## Crystals that contain germanium: effective electron mass and formation energy

Calculated here with LAK in VASP: effective electron mass and formation energy of 13 crystals that contain germanium, one row per crystal. Mean atomic mass comes from the chemical formula, not from the calculations.

```
crystal	electron mass (mₑ)	mean atomic mass (u)	formation energy (eV/atom)
Ti3GeO8 (P2)	1.6	29	-3.000
MgGeN2 (P3m1)	0.2	31	-0.516
Si2Ge3Sn (Cm)	0.1	65	0.092
KSrGeO3F (P-6m2)	0.5	38	-2.392
HfSi2GeO8 (I-4m2)	0.4	36	-2.764
GeSn3O8 (P2)	0.2	46	-1.956
HfGeO4 (R-3m)	0.4	53	-2.448
Ti2SiGeO8 (C2/m)	0.8	27	-2.840
Ge3C5 (P-43m)	0.3	35	0.731
Li8SiGeO8 (Amm2)	0.6	16	-2.394
GeO2 (rutile)	0.3	35	-1.877
GeCO4 (F-43m)	0.5	25	-1.070
Hf2SiGeO8 (Imm2)	0.4	49	-3.020
```

Range of formation energy: from -3.020 eV/atom for Hf2SiGeO8 up to 0.731 eV/atom for Ge3C5. Crystals with a higher formation energy tend to have a smaller effective electron mass, though not in every case.

Not every pair follows the tendency. The formation energy of Li8SiGeO8 is higher than that of Hf2SiGeO8 (-2.394 eV/atom versus -3.020 eV/atom), while its effective electron mass of 0.6 mₑ is larger than the 0.4 mₑ of Hf2SiGeO8. With almost equal formation energy, -3.000 eV/atom for Ti3GeO8 and -3.020 eV/atom for Hf2SiGeO8, the two still end up far apart in effective electron mass, at 1.6 mₑ and 0.4 mₑ.